**Survey of lattice parameter a and density across crystals with the zinc-blende structure**

For 8 crystals with the zinc-blende structure, the lattice parameter a and density were calculated with PBE using VASP 6.6.1, and the results are collected in the table below. The column for mean atomic mass follows from each formula alone and is independent of the calculations.

| crystal | mean atomic mass (u) | a (Å) | density (g/cm³) |
|---|---|---|---|
| AuSb | 159 | 6.213 | 8.83 |
| PtAs | 135 | 5.625 | 10.07 |
| SiPb | 118 | 6.287 | 6.29 |
| HfB | 95 | 5.243 | 8.72 |
| ZrB | 51 | 5.295 | 4.58 |
| BAs | 43 | 4.816 | 5.09 |
| TiB | 29 | 4.951 | 3.21 |
| SiO | 22 | 4.846 | 2.57 |

The mean atomic mass and the lattice parameter a broadly rise together: entries whose mean atomic mass is higher mostly have a lattice parameter a that is larger too. An exception is AuSb compared with SiPb: although the mean atomic mass of AuSb is higher (159 u against 118 u), its lattice parameter a is smaller (6.213 Å against 6.287 Å).